## Crystals that contain iridium: densities of states near the Fermi level

Below you'll find densities of states near the Fermi level of 14 crystals that contain iridium, as calculated with PBE in CP2K 2026.2. For the structures themselves, a prior relaxation with PBEsol was used. Mean atomic masses are taken from the formulas rather than calculated.

\begin{tabular}{lrrr}
\hline
crystal & structure & DOS within 0.2 eV of the Fermi level (states/eV per atom) & mean atomic mass (u) \\
\hline
NiIrRuSi6 & Imm2 & 0.352 & 58 \\
TiNbIr4 & F-43m & 1.311 & 152 \\
Ir2CS & P6\_3/mmc & 0.537 & 107 \\
ZrTiIr4 & F-43m & 1.077 & 151 \\
IrMoSi & half-Heusler & 0.702 & 105 \\
TiCo4Ir2W & Amm2 & 0.756 & 106 \\
NiPd2IrGe2 & P-4m2 & 0.374 & 102 \\
V3Ir & Pm-3n & 0.689 & 86 \\
Ir6Ru & C2/m & 0.883 & 179 \\
ZrV2IrSi4 & Pm & 0.547 & 62 \\
IrRe3 & I4/mmm & 0.735 & 188 \\
IrWO4 & Cmmm & 0.269 & 73 \\
IrRuGePb & P4mm & 0.555 & 143 \\
Ir4SiGe & R-3m & 0.867 & 145 \\
\hline
\end{tabular}

Crystals with a higher mean atomic mass mostly have a higher density of states near the Fermi level as well, though not in every case. Not every crystal follows the trend. For Ir2CS the mean atomic mass is 107 u, higher than the 86 u of V3Ir, and still its density of states near the Fermi level (0.537 states/eV per atom) is lower than that of V3Ir (0.689 states/eV per atom). Mean density of states near the Fermi level: 1.048 states/eV per atom for the 3 crystals that contain titanium, 0.592 states/eV per atom for all the others.